Mean nearest-neighbour distance and maximum zone-centre phonon frequency without LO shift for crystals of two elements

The table below lists the mean nearest-neighbour distance and maximum zone-centre phonon frequency without LO shift of 13 crystals of two elements, calculated with LDA in the unnamed code.

| crystal | mean nearest-neighbour distance (Å) | max. phonon at Γ, no LO shift (cm⁻¹) |
|---|---|---|
| RbAu5 (P6/mmm) | 2.837 | 181.93 |
| Ta2W (CdI2 type) | 2.760 | 171.08 |
| Ti2Ga (P6_3/mmc) | 2.590 | 308.28 |
| NiRu (P4/mmm) | 2.543 | 249.43 |
| NiPt (CsCl type) | 2.528 | 224.33 |
| Ni3Cu (Cu3Au type) | 2.435 | 306.67 |
| Si3Sn (P-4m2) | 2.416 | 458.52 |
| PtS2 (CdI2 type) | 2.375 | 335.03 |
| HfC (rock salt) | 2.286 | 460.93 |
| Au4C3 (R-3m) | 2.077 | 618.16 |
| BAs (zinc blende) | 2.049 | 699.77 |
| Ti2O3 (R-3c) | 1.979 | 564.13 |
| FeN (zinc blende) | 1.793 | 668.13 |

The mean nearest-neighbour distance ranges from 1.793 Å for FeN to 2.837 Å for RbAu5. As a rule, though not without exceptions, a larger mean nearest-neighbour distance goes together with a lower maximum zone-centre phonon frequency without LO shift in this table. One departure from the trend: Ti2Ga has a larger mean nearest-neighbour distance than NiPt (2.590 Å versus 2.528 Å), while its maximum zone-centre phonon frequency without LO shift is higher (308.28 cm⁻¹ versus 224.33 cm⁻¹).